**Computed values of densities of states near the Fermi level for crystals that contain rhodium**

Calculations with optB86b-vdW in VASP 6.6.1 yield the densities of states near the Fermi level of 7 crystals that contain rhodium, which the table collects. All structures used here had first been relaxed with PBEsol. Only the mean atomic mass comes from the formula. It is not an outcome of the calculations.

```
crystal   structure  mean atomic mass (u)  DOS within 0.2 eV of the Fermi level (states/eV per atom)
PtRh2           R32                133.63                                                        2.0
CoRh2      fluorite                 88.25                                                        1.9
NiRh           R-3m                 80.80                                                        1.9
Co2RhIr          Cm                103.25                                                        1.5
Ti2CuRh      P4/mmm                 65.55                                                        1.2
Fe4Co3Rh     P4/mmm                 62.89                                                        0.9
NiRhAs       P4/nmm                 78.84                                                        0.2
```

- In most cases, where the density of states near the Fermi level is higher, the mean atomic mass is higher too.
- The tendency does not hold for NiRh and Co2RhIr. Although NiRh has a higher density of states near the Fermi level (1.9 states/eV per atom, compared with 1.5 states/eV per atom), its mean atomic mass is lower: 80.80 u against 103.25 u.
- Of the crystals in the table, PtRh2 has the highest density of states near the Fermi level, 2.0 states/eV per atom, and NiRhAs the lowest density of states near the Fermi level, 0.2 states/eV per atom.